### Sheets that contain chlorine: ionisation energy, layer spacing and effective electron mass

The values of ionisation energy, layer spacing and effective electron mass in the table come from PBE+D3(BJ) calculations in Quantum ESPRESSO on 6 sheets that contain chlorine.

| crystal | form | ionisation energy (eV) | layer spacing (Å) | electron mass (mₑ) |
|---|---|---|---|---|
| Al2Cu2Bi2S3Cl8 | 2 layers | 6.186 | 11.63 | 0.5 |
| ZnCdBr2Cl2 | 2 layers | 7.205 | 6.12 | 0.3 |
| InClO | 2 layers | 7.677 | 8.11 | 0.3 |
| AlCl3 | 3 layers | 7.783 | 5.88 | 1.2 |
| CdCl2 | 2 layers | 7.864 | 5.89 | 0.4 |
| MgZnCl4 | 3 layers | 7.925 | 5.87 | 0.4 |

A higher ionisation energy tends to go with a smaller layer spacing in this set. InClO and ZnCdBr2Cl2 run against this tendency: InClO has the higher ionisation energy of the two (7.677 eV against 7.205 eV), yet its layer spacing, 8.11 Å, is larger than that of ZnCdBr2Cl2, 6.12 Å. The ionisation energy reaches its maximum for MgZnCl4 (7.925 eV) and its minimum for Al2Cu2Bi2S3Cl8 (6.186 eV).